## Calculated formation energy and band gap of crystals that contain yttrium

The following values of formation energy and band gap for 15 crystals that contain yttrium are calculated, not measured. The calculations used PBEsol as implemented in VASP 6.6.1.

```json
[
  {"crystal": "SmY", "structure": "P4/mmm", "formation energy (eV/atom)": 0.04, "band gap (eV)": 0.00},
  {"crystal": "YGaInSb3", "structure": "C2/m", "formation energy (eV/atom)": -0.26, "band gap (eV)": 0.00},
  {"crystal": "Y2Nb2SeSN4", "structure": "P-6m2", "formation energy (eV/atom)": -1.45, "band gap (eV)": 0.00},
  {"crystal": "YGaTe2H2", "structure": "Pmm2", "formation energy (eV/atom)": -0.41, "band gap (eV)": 0.00},
  {"crystal": "GdYPt2Sn2", "structure": "R3m", "formation energy (eV/atom)": -1.03, "band gap (eV)": 0.00},
  {"crystal": "Y4Sb3P", "structure": "Pm-3m", "formation energy (eV/atom)": -1.24, "band gap (eV)": 0.00},
  {"crystal": "YSc2TiO6", "structure": "P4/mmm", "formation energy (eV/atom)": -2.62, "band gap (eV)": 0.00},
  {"crystal": "YScGaInN4", "structure": "R-3m", "formation energy (eV/atom)": -0.94, "band gap (eV)": 0.71},
  {"crystal": "YGa4InN6", "structure": "P3m1", "formation energy (eV/atom)": -0.57, "band gap (eV)": 0.76},
  {"crystal": "Y2GeS4", "structure": "I-4m2", "formation energy (eV/atom)": -1.52, "band gap (eV)": 1.00},
  {"crystal": "YScBi2O6", "structure": "R3", "formation energy (eV/atom)": -2.41, "band gap (eV)": 2.44},
  {"crystal": "YNbO4", "structure": "P2/c", "formation energy (eV/atom)": -3.30, "band gap (eV)": 3.38},
  {"crystal": "YTaSiGeO8", "structure": "I-4", "formation energy (eV/atom)": -2.78, "band gap (eV)": 3.47},
  {"crystal": "Y2Ti2O7", "structure": "C2/m", "formation energy (eV/atom)": -3.44, "band gap (eV)": 3.87},
  {"crystal": "YAlO3", "structure": "R-3", "formation energy (eV/atom)": -3.30, "band gap (eV)": 4.73}
]
```

Crystals that contain oxygen, of which there are 6, have a mean band gap of 2.98 eV. The rest average 0.27 eV. The formation energy and the band gap tend to move in opposite directions across the table. The tendency does not hold for YGa4InN6 and YSc2TiO6. Although YGa4InN6 has a larger band gap (0.76 eV, against 0.00 eV for YSc2TiO6), its formation energy of -0.57 eV/atom is higher than the -2.62 eV/atom of YSc2TiO6.